The band gap and density given here for 13 crystals of space group Cmc2_1 came from LDA calculations run in SIESTA 5.4.2.

```
crystal      band gap (eV)  density (g/cm³)
MgZn2TeSe2             1.2              4.9
MgZnCdTeSe2            1.3              5.1
Ba2PbP2                0.2              6.0
GeSnSe2                0.2              5.8
Ti2N2O                 2.1              2.9
MgCd2TeSe2             0.7              5.2
Si3Ge2C                0.9              4.0
Sc2GaN3                0.9              4.6
GaCuO2                 0.0              6.2
Ga3As2N                0.7              5.8
In3BN4                 0.4              7.0
LiSi2N3                4.9              3.1
Si2N2O                 5.7              2.9
```

The band gap ranged from 0.0 eV for GaCuO2 to 5.7 eV for Si2N2O. In most pairs of crystals, the one with the higher density had the smaller band gap. Not every pair followed it. MgZnCdTeSe2 had a higher density than Si3Ge2C (5.1 g/cm³ against 4.0 g/cm³), but a band gap of 1.3 eV, which was larger than the 0.9 eV of Si3Ge2C. Averaged over the 3 crystals that contain silicon, the band gap was 3.8 eV. For the remaining crystals the mean was 0.8 eV. Since the band gaps were calculated with LDA, they are usually smaller than measured ones. Volumes from LDA are usually slightly smaller than measured ones, which makes the densities slightly too high.